Values of change in volume per atom and distance to the site's neighbours in a set of point defects in crystals that contain caesium

For 8 point defects in crystals that contain caesium, the change in volume per atom and distance to the site's neighbours were calculated with r2SCAN using VASP 6.6.1, and the results are collected below.

| crystal | crystal structure | defect | change in volume (%) | mean distance to neighbours (Å) |
|---|---|---|---|---|
| CsAg2Br3 | Cmcm | Cl-doped, cell of 24 atoms | −0.881 | 2.742 |
| Cs2Al2As2O7 | Imm2 | N-doped, cell of 26 atoms | 1.354 | 1.834 |
| CsCo2As2 | I4/mmm | Ni-doped, cell of 25 atoms | 0.539 | 2.323 |
| Cs2PtBr6 | Fm-3m | In-doped, cell of 36 atoms | 0.232 | 2.698 |
| CsRbSb2O6 | Fm-3m | Tl-doped, cell of 40 atoms | 0.419 | 2.833 |
| Cs2PtI6 | Fm-3m | 25% Ba | −5.512 | 3.918 |
| CsHgSb | P6_3/mmc | 12.5% Sn | 0.104 | 2.830 |
| CsHg2 | cubic Laves | 25% Sn | −2.827 | 3.208 |

N-doped Cs2Al2As2O7 has the largest change in volume per atom (1.354 %) and Cs2PtI6 with 25% Ba the smallest change in volume per atom (−5.512 %). A larger distance to the site's neighbours mostly goes with a smaller change in volume per atom, though not in every case. The trend does not hold for Tl-doped CsRbSb2O6 and Cl-doped CsAg2Br3, among others: Tl-doped CsRbSb2O6 has the larger distance to the site's neighbours of the two (2.833 Å against 2.742 Å) but a larger change in volume per atom (0.419 % against −0.881 %).